# Crystals that contain arsenic with their calculated volume per atom, density and band gap

The table lists the volume per atom, density and band gap of 6 crystals that contain arsenic. All values were calculated with PBE in VASP.

```
crystal           volume per atom (Å³)  density (g/cm³)  band gap (eV)
Ca2AsF (R-3m)                     22.7             3.19           0.79
Ge2As (P-3m1)                     24.9             4.89           0.44
Ga3InAs4 (Pmm2)                   25.2             5.14           0.02
Sn3As (R-3m)                      26.8             6.68           0.00
TaAs3 (I4_1/amd)                  24.3             6.94           0.00
Pb4As (Im-3m)                     35.0             8.57           0.00
```

Where the band gap is larger, the density is mostly lower.